Shear modulus, elastic constant C12 and volume per atom for crystals of two elements

For a first look at crystals of two elements, the table shows the shear modulus, elastic constant C12 and volume per atom of 9 of them, as calculated with LDA in GPAW 26.7.0.

```
crystal    structure  shear modulus (GPa)  C12 (GPa)  volume per atom (Å³)
LiZn           Fd-3m                33.68      46.02                  13.1
W2Mo          I4/mmm               148.43     209.63                  15.2
NbMo3         P4/mmm               115.15     227.86                  15.4
CdO      zinc blende                14.72     115.71                  15.5
ScP        rock salt                70.86      36.54                  17.6
GeS              R3m                44.72      30.26                  18.7
WSe2        P6_3/mmc                43.32      41.08                  19.5
LaS        rock salt                44.35      25.70                  24.0
PbS        rock salt                34.93      16.00                  24.9
```

The highest elastic constant C12 belongs to NbMo3 (227.86 GPa), and the lowest to PbS (16.00 GPa). As a general tendency, the volume per atom is smaller where the elastic constant C12 is higher. NbMo3 and LiZn go against this. With 227.86 GPa, NbMo3 has the higher elastic constant C12 (for LiZn it is 46.02 GPa), but the volume per atom of NbMo3, 15.4 Å³, is larger than that of LiZn, 13.1 Å³. As a rule, LDA gives slightly smaller volumes than measured. The densities are then slightly higher than measured.